Calculated maximum atomic spin moment and density of states near the Fermi level for films that contain sulfur

The table below lists the maximum atomic spin moment and density of states near the Fermi level of 10 films that contain sulfur, all calculated with r2SCAN in VASP. The geometries used here come from earlier relaxations with PBEsol.

<table>
<tr><th>crystal</th><th>crystal structure</th><th>film</th><th>max. spin moment of an atom (μB)</th><th>DOS within 0.2 eV of the Fermi level (states/eV per atom)</th></tr>
<tr><td>EuS(110)</td><td>rock salt</td><td>6.1 Å</td><td>6.59</td><td>1.62</td></tr>
<tr><td>Ni3S2O(001)</td><td>–</td><td>14 Å, O at the surface</td><td>1.31</td><td>0.55</td></tr>
<tr><td>CoSbS(100)</td><td>Pmn2_1</td><td>5.4 Å</td><td>1.06</td><td>0.36</td></tr>
<tr><td>RbFeS2(001)</td><td>C2/c</td><td>7.2 Å</td><td>2.86</td><td>0.35</td></tr>
<tr><td>CsCoCuS2(100)</td><td>I-4m2</td><td>3.8 Å</td><td>1.51</td><td>0.29</td></tr>
<tr><td>Cr5S4O6(001)</td><td>–</td><td>7 Å, S at the surface</td><td>2.78</td><td>0.28</td></tr>
<tr><td>CoS2(001)</td><td>Pa-3</td><td>10.8 Å</td><td>1.01</td><td>0.27</td></tr>
<tr><td>Ba2TiMnSe5S(10-10)</td><td>–</td><td>12 Å, S at the surface</td><td>3.11</td><td>0.19</td></tr>
<tr><td>MnS2(001)</td><td>Pa-3</td><td>5.4 Å</td><td>3.13</td><td>0.19</td></tr>
<tr><td>V4GaS8(001)</td><td>F-43m</td><td>9.6 Å</td><td>1.46</td><td>0.14</td></tr>
</table>

We see no clear connection between the maximum atomic spin moment and the density of states near the Fermi level among these crystals. At one end of the range sits EuS(110), whose density of states near the Fermi level is 1.62 states/eV per atom, and at the other end sits V4GaS8(001), with 0.14 states/eV per atom.